## Calculated elastic constants C12 of crystals of space group R-3m

Calculations with PET-OMat-S in UPET 0.3.1 gave elastic constants C12 for 13 crystals of space group R-3m. The results are listed below. Unlike the other values, the mean atomic mass is fixed by the formula.

\begin{tabular}{lrr}
\hline
crystal & C12 (GPa) & mean atomic mass (u) \\
\hline
Li2Cr3SeO8 & 69.82 & 27 \\
Zr5SiN8 & 135.71 & 43 \\
TiCdN2 & 127.92 & 47 \\
HfNb4C5 & 152.95 & 61 \\
TaVC2 & 165.33 & 64 \\
Zr2Hf2C3N & 119.19 & 74 \\
FePd & 121.97 & 81 \\
Sc2AlAg5 & 70.75 & 82 \\
CuPTe2 & 49.65 & 87 \\
Ta4MoC5 & 190.67 & 88 \\
TaVGe2 & 93.71 & 94 \\
Al2Cu3Ir3 & 236.55 & 103 \\
AuIrS2 & 63.14 & 113 \\
\hline
\end{tabular}

Here the mean atomic mass says little about the elastic constant C12. No clear trend is seen. The mean elastic constant C12 is 157.03 GPa for the 4 crystals that contain carbon. It is 107.69 GPa for the rest.

CuPTe2 and Ta4MoC5 almost match in mean atomic mass (87 u, 88 u). In elastic constant C12 they differ clearly (49.65 GPa, 190.67 GPa). Al2Cu3Ir3 has the highest elastic constant C12 in the table, 236.55 GPa. The lowest elastic constant C12 belongs to CuPTe2, with 49.65 GPa.